Density of states near the Fermi level, maximum zone-centre phonon frequency without LO shift, volume per atom and density of crystals of space group I4/mmm

This table covers 12 crystals of space group I4/mmm. The columns give density of states near the Fermi level, maximum zone-centre phonon frequency without LO shift, volume per atom and density, calculated with PBEsol in Quantum ESPRESSO.

```
crystal   DOS within 0.2 eV of the Fermi level (states/eV per atom)  max. phonon at Γ, no LO shift (cm⁻¹)  volume per atom (Å³)  density (g/cm³)
Hf2Pd                                                         0.595                                 173.6                18.788           13.652
MnAu2                                                         0.312                                 190.7                15.990           15.538
V2W                                                           1.137                                 283.2                13.775           11.481
CaCo2Ge2                                                      0.439                                 309.2                15.585            6.461
ZrV2Co2                                                       0.810                                 314.3                14.251            7.247
LaAl4                                                         0.494                                 380.0                20.714            3.957
VSi2                                                          0.404                                 405.0                12.499            4.743
HfTi2N3                                                       0.360                                 622.9                10.132            8.639
Hf2TiN3                                                       0.334                                 634.2                10.818           11.432
Sc2BC2                                                        0.364                                1325.6                11.512            3.599
TiH2                                                          0.380                                1370.7                 6.955            3.970
SrN2                                                          0.488                                1556.3                14.721            4.348
```

A higher maximum zone-centre phonon frequency without LO shift mostly goes with a lower density. Hf2TiN3 and CaCo2Ge2 break the trend. The maximum zone-centre phonon frequency without LO shift is higher for Hf2TiN3 (634.2 cm⁻¹) than for CaCo2Ge2 (309.2 cm⁻¹). The density is higher for Hf2TiN3 (11.432 g/cm³) than for CaCo2Ge2 (6.461 g/cm³).